The table below lists 6 films that contain chlorine together with their minimum direct gap and ionisation energy, all of which were calculated with HSE06 in VASP. The structures used here were not relaxed with the same method but had been relaxed beforehand with r2SCAN.

```
crystal          crystal structure    film  minimum direct gap (eV)  ionisation energy (eV)
SrCaPCl(110)                P4/mmm  15.2 Å                     1.38                    3.69
MgCdAsCl(11-20)               P3m1   6.6 Å                     1.47                    5.50
Li5NCl2(11-20)                R-3m   9.0 Å                     2.55                    4.13
CuCl(110)              zinc blende   5.6 Å                     3.20                    6.59
Cs2TeCl6(111)                Fm-3m  18.1 Å                     3.63                    6.66
CsCl(110)                CsCl type  11.2 Å                     5.40                    6.33
```

Of all the crystals in the table, Cs2TeCl6(111) has the highest ionisation energy, at 6.66 eV, whereas SrCaPCl(110) has the lowest ionisation energy, at 3.69 eV. The table suggests that the minimum direct gap follows the ionisation energy in the same direction, so that a higher ionisation energy generally goes along with a larger minimum direct gap. Compare MgCdAsCl(11-20) with Li5NCl2(11-20): MgCdAsCl(11-20) has the higher ionisation energy, 5.50 eV against 4.13 eV, while its minimum direct gap of 1.47 eV is smaller than the 2.55 eV of Li5NCl2(11-20).